# Results for crystals that contain cadmium, minimum direct gap and effective hole mass

For 6 crystals that contain cadmium, the minimum direct gap and effective hole mass were computed with PBE in SIESTA. The table shows them. Before these calculations, the structures were relaxed with LDA, a different method. The mean atomic mass is not an output of the calculations but is fixed by the formula.

<table>
<tr><th>crystal</th><th>minimum direct gap (eV)</th><th>hole mass (mₑ)</th><th>mean atomic mass (u)</th></tr>
<tr><td>ScInCdO4 (R3m)</td><td>1.44</td><td>2.083</td><td>48</td></tr>
<tr><td>Zn5CdHg2S8 (Pm)</td><td>1.35</td><td>0.408</td><td>69</td></tr>
<tr><td>ZnCd6S7 (I-4m2)</td><td>1.51</td><td>0.336</td><td>69</td></tr>
<tr><td>Zn5CdHg2Se8 (Pm)</td><td>0.67</td><td>0.203</td><td>92</td></tr>
<tr><td>Zn5CdHg2Te8 (Pm)</td><td>0.83</td><td>0.182</td><td>116</td></tr>
<tr><td>Zn2CdHg2Te5 (Cm)</td><td>0.57</td><td>0.115</td><td>128</td></tr>
</table>

In most cases, the crystal with the higher mean atomic mass has the smaller effective hole mass. The effective hole mass is largest for ScInCdO4 (2.083 mₑ) and smallest for Zn2CdHg2Te5 (0.115 mₑ).